Table of distance to the site's neighbours and maximum gap near the Fermi level for point defects in crystals that contain germanium

The following table contains calculated distance to the site's neighbours and maximum gap near the Fermi level for 10 point defects in crystals that contain germanium. The calculations were done with PBEsol in Quantum ESPRESSO.

\begin{tabular}{lrrrr}
\hline
crystal & crystal structure & defect & mean distance to neighbours (Å) & max. gap near the Fermi level (eV) \\
\hline
Na2GeO3 & Cmc2\_1 & Ga-doped, cell of 36 atoms & 1.85 & 2.953 \\
In2Ge2O7 & C2/m & H-doped, cell of 33 atoms & 1.58 & 2.349 \\
Si2GeN4 & Cc & C-doped, cell of 28 atoms & 1.85 & 1.730 \\
Ti3GeO8 & C222 & 12.5\% N & 1.98 & 1.307 \\
Zr3Ge3N8 & R-3m & 16.7\% Nb & 1.98 & 1.175 \\
Cd4SiGeO8 & P3m1 & 12.5\% F & 1.65 & 0.619 \\
GeO2 & rutile & 25\% Ag & 2.03 & 0.585 \\
PtGeO3 & Cc & 25\% Ga & 2.01 & 0.469 \\
Si3Ge & Cmcm & 4.17\% P & 2.37 & 0.365 \\
Si2Ge & P3m1 & Al-doped, cell of 24 atoms & 2.43 & 0.343 \\
\hline
\end{tabular}

Looking at the distances to the site's neighbours and maximum gaps near the Fermi level together, a larger distance to the site's neighbours is mostly accompanied by a smaller maximum gap near the Fermi level. The tendency does not hold for Ti3GeO8 with 12.5% N and Cd4SiGeO8 with 12.5% F. The distance to the site's neighbours of Ti3GeO8 with 12.5% N is larger (1.98 Å, against 1.65 Å for Cd4SiGeO8 with 12.5% F). Its maximum gap near the Fermi level is larger (1.307 eV, against 0.619 eV). I obtain the largest distance to the site's neighbours for Al-doped Si2Ge, with 2.43 Å, and the smallest for H-doped In2Ge2O7, with 1.58 Å. Averaged over the 6 crystals that contain oxygen, the distance to the site's neighbours is 1.85 Å. For the remaining crystals, the mean is 2.16 Å.